The density of states near the Fermi level and maximum atomic spin moment of 12 crystals of space group Fm-3m were calculated with LAK. The program was VASP 6.6.1. The results are in the table. The atomic positions and cells had already been relaxed with PBEsol.

| crystal | DOS within 0.2 eV of the Fermi level (states/eV per atom) | max. spin moment of an atom (μB) |
|---|---|---|
| K2MnCuF6 | 0.208 | 4.285 |
| K2MnAuF6 | 0.139 | 3.952 |
| K2MnAgF6 | 0.198 | 3.917 |
| Ba2FeWO6 | 0.191 | 3.878 |
| K2LiMnF6 | 0.440 | 3.760 |
| Sr2CrFeSe6 | 0.529 | 3.447 |
| La2FeSnS6 | 0.368 | 3.326 |
| Fe3Sn | 0.814 | 2.815 |
| Ba2CoWO6 | 0.486 | 2.733 |
| Ba2VSbO6 | 0.531 | 1.874 |
| Rb2KVF6 | 0.757 | 1.869 |
| La2AlRuO6 | 0.309 | 0.749 |

The density of states near the Fermi level ranges from 0.139 states/eV per atom for K2MnAuF6 to 0.814 states/eV per atom for Fe3Sn. There is a trend. A larger maximum atomic spin moment tends to go with a lower density of states near the Fermi level. The trend fails for Sr2CrFeSe6 and La2AlRuO6. Their maximum atomic spin moment values are 3.447 μB and 0.749 μB. Their density of states near the Fermi level values are 0.529 states/eV per atom and 0.309 states/eV per atom. The density of states near the Fermi level of Sr2CrFeSe6 is higher, although its maximum atomic spin moment is larger. Compare K2MnCuF6 and Ba2FeWO6 as well. The maximum atomic spin moment is 4.285 μB for K2MnCuF6 and 3.878 μB for Ba2FeWO6. The larger maximum atomic spin moment thus belongs to K2MnCuF6. Even so, the density of states near the Fermi level of K2MnCuF6 (0.208 states/eV per atom) is higher than that of Ba2FeWO6 (0.191 states/eV per atom). 4 crystals in the table contain manganese. Their mean density of states near the Fermi level is 0.246 states/eV per atom. The other crystals have a mean density of states near the Fermi level of 0.498 states/eV per atom.